## Computed values for crystals that contain silver: volume per atom and maximum atomic spin moment

For 7 crystals that contain silver I ran PBE+U calculations in VASP. The table shows the resulting volume per atom and maximum atomic spin moment.

| crystal | structure | volume per atom (Å³) | max. spin moment of an atom (μB) |
|---|---|---|---|
| NbMn3AgO6 | R-3c | 12.87 | 4.60 |
| FeAgGe2O6 | C222 | 17.10 | 4.24 |
| MnZnAg2F7 | Imma | 14.17 | 3.85 |
| GaFeAg2F7 | Imma | 14.23 | 3.78 |
| Fe3Ag2Pb2O6 | C2/m | 16.89 | 3.59 |
| Ni3AgF7 | Imma | 12.36 | 1.85 |
| LiV2AgO6 | C2/c | 14.73 | 0.00 |

I get the largest volume per atom for FeAgGe2O6, 17.10 Å³, and the smallest volume per atom for Ni3AgF7, 12.36 Å³. I can't see any clear relation between the volume per atom and the maximum atomic spin moment in this table. I get a mean volume per atom of 16.07 Å³ for the 3 crystals that contain iron and 13.53 Å³ for all others.